**Lattice parameter b, band gap and linear thermal expansion coefficient at 300 K of crystals of space group Cm that contain phosphorus**

The table below covers 10 crystals of space group Cm that contain phosphorus and gives the lattice parameter b, band gap and linear thermal expansion coefficient at 300 K of each. PBEsol calculations in VASP supply every value.

| crystal | b (Å) | band gap (eV) | linear thermal expansion at 300 K (×10⁻⁶/K) |
|---|---|---|---|
| In3SbAsP | 4.35 | 0.00 | 4.4 |
| Al2GaSb2P | 4.18 | 0.68 | 3.9 |
| Al3SbAsP | 4.08 | 0.77 | 3.2 |
| Al2GaAs2P | 3.96 | 1.31 | 3.8 |
| B3SbAsP | 3.42 | 0.56 | 3.7 |
| Al2GaPN2 | 3.36 | 0.00 | 3.8 |
| Nb2As3P | 3.34 | 0.00 | 6.4 |
| NbAsP | 3.31 | 0.00 | 6.1 |
| Nb2AsP3 | 3.26 | 0.00 | 5.7 |
| B4P3N | 3.04 | 0.28 | 4.5 |

The linear thermal expansion coefficient at 300 K ranges from 3.2 ×10⁻⁶/K for Al3SbAsP to 6.4 ×10⁻⁶/K for Nb2As3P. A larger linear thermal expansion coefficient at 300 K generally goes with a smaller band gap in this table. Compare B4P3N with Al2GaPN2: B4P3N has a larger linear thermal expansion coefficient at 300 K (4.5 ×10⁻⁶/K against 3.8 ×10⁻⁶/K), and still its band gap is larger (0.28 eV against 0.00 eV). The 3 crystals that contain niobium have a mean linear thermal expansion coefficient at 300 K of 6.1 ×10⁻⁶/K. The others average 3.9 ×10⁻⁶/K.